Calculations with r2SCAN, carried out in GPAW 26.7.0, provide the density and mean nearest-neighbour distance of the 18 crystals of space group P3m1 listed below. The mean atomic mass is not a calculated result. It follows directly from the chemical formula.

```
crystal      density (g/cm³)  mean nearest-neighbour distance (Å)  mean atomic mass (u)
BaTiTe3                5.541                                 2.96                113.60
InCuAu2Bi             12.240                                 2.76                156.26
In2SbAs                5.583                                 2.70                106.58
Cd2HgTe2S              6.203                                 2.69                118.78
GaIn3Sb2As2            5.532                                 2.66                100.94
GaIn2Sb2As             5.572                                 2.66                102.97
Hg4Se3S                7.683                                 2.64                133.92
CdHgTeS                6.434                                 2.63                118.16
Ti3TaAl2C2             5.993                                 2.31                 50.32
Si7C                   2.443                                 2.18                 26.08
HfTiNbN3               9.381                                 2.18                 60.21
ZrNb2Mo3N6             8.469                                 2.18                 54.08
Zr2Si3Sn2C3            5.419                                 2.14                 54.02
WMo7N8                 9.988                                 2.14                 60.47
GaGePbH                7.586                                 2.12                 87.64
Si2GeC                 3.815                                 2.04                 35.20
MgZnO2                 4.278                                 1.97                 30.42
MgGeN2                 4.338                                 1.88                 31.24
```

A tendency is apparent: where the mean nearest-neighbour distance is larger, the mean atomic mass is usually higher as well. The tendency is not followed by Ti3TaAl2C2 and GaGePbH. Here Ti3TaAl2C2 has the larger mean nearest-neighbour distance, 2.31 Å compared with 2.12 Å, while its mean atomic mass of 50.32 u is lower than the value of 87.64 u for GaGePbH. At 2.96 Å, the mean nearest-neighbour distance of BaTiTe3 is the largest in this set. That of MgGeN2, at 1.88 Å, is the smallest.